Listed here are the lattice parameter a and maximum zone-centre phonon frequency without LO shift of 7 crystals of space group P4_2/nmc, as obtained from SevenNet-l3i5 calculations run in SevenNet 0.13.0.

```
crystal  a (Å)  max. phonon at Γ, no LO shift (cm⁻¹)
SnO2     3.601                                 675.6
HfO2     3.591                                 670.7
ZrO2     3.645                                 637.1
TiO2     3.390                                 619.8
ZrS2     4.448                                 357.7
ZrSe2    4.660                                 217.6
GaInBi2  4.811                                 114.4
```

- In most cases, the crystals with a higher maximum zone-centre phonon frequency without LO shift are those with a smaller lattice parameter a.
- One exception is SnO2. Its maximum zone-centre phonon frequency without LO shift is higher than that of TiO2 (675.6 cm⁻¹ against 619.8 cm⁻¹), and still its lattice parameter a, at 3.601 Å, is larger than that of TiO2, at 3.390 Å.
- The series ZrO2 637.1 cm⁻¹, ZrS2 357.7 cm⁻¹, ZrSe2 217.6 cm⁻¹ replaces one element by the next heavier member of its group each time. The maximum zone-centre phonon frequency without LO shift drops with every replacement.
- Averaged over the 4 crystals that contain oxygen, the maximum zone-centre phonon frequency without LO shift is 650.8 cm⁻¹. The remaining crystals give a mean of 229.9 cm⁻¹.
- The highest maximum zone-centre phonon frequency without LO shift in the table belongs to SnO2, at 675.6 cm⁻¹. The lowest belongs to GaInBi2, at 114.4 cm⁻¹.